Values of maximum zone-centre phonon frequency without LO shift, Debye temperature and bulk modulus for 13 crystals that contain lead are given below. They were computed with MACE using MACE-MPA-0.

```
crystal	max. phonon at Γ, no LO shift (cm⁻¹)	elastic Debye temperature (K)	bulk modulus (GPa)
SiPbB2O6 (R-3)	1195.66	522.1	143
Ba3Zr2PbO9 (P-3m1)	724.61	434.6	132
HfTi2Pb3O9 (Pmm2)	719.49	224.3	70
HfTaPb2O6 (Fm-3m)	681.95	336.2	158
Ba2TiPbO6 (Amm2)	661.85	355.3	84
Sc2ZrPbO6 (Pmn2_1)	600.56	453.7	146
LiGaPb2O6 (P-31m)	587.24	378.7	130
NiPbBi2O6 (R3)	565.58	284.0	96
Ge2Sn2Pb3C3 (P3m1)	475.05	157.1	61
Pb3SeS2 (P-3m1)	253.37	193.8	47
MgSnPbSe3 (P3m1)	236.71	212.2	50
La2MgPb (P6_3/mmc)	205.71	142.8	38
Ge2SnPb (Pmm2)	204.63	128.1	37
```

Maximum zone-centre phonon frequency without LO shift ranges from 204.63 cm⁻¹ for Ge2SnPb to 1195.66 cm⁻¹ for SiPbB2O6. Maximum zone-centre phonon frequency without LO shift and Debye temperature tend to rise together across the table. HfTi2Pb3O9 departs from the tendency relative to LiGaPb2O6: maximum zone-centre phonon frequency without LO shift 719.49 cm⁻¹ against 587.24 cm⁻¹, Debye temperature 224.3 K against 378.7 K. Its Debye temperature is thus lower although its maximum zone-centre phonon frequency without LO shift is higher. Likewise, HfTaPb2O6 (maximum zone-centre phonon frequency without LO shift 681.95 cm⁻¹, Debye temperature 336.2 K) and Sc2ZrPbO6 (maximum zone-centre phonon frequency without LO shift 600.56 cm⁻¹, Debye temperature 453.7 K) do not follow the tendency: HfTaPb2O6 has the higher maximum zone-centre phonon frequency without LO shift, but its Debye temperature is lower. With maximum zone-centre phonon frequency without LO shift values of 724.61 cm⁻¹ and 719.49 cm⁻¹, Ba3Zr2PbO9 and HfTi2Pb3O9 are close in maximum zone-centre phonon frequency without LO shift. Their Debye temperature differs clearly: 434.6 K against 224.3 K.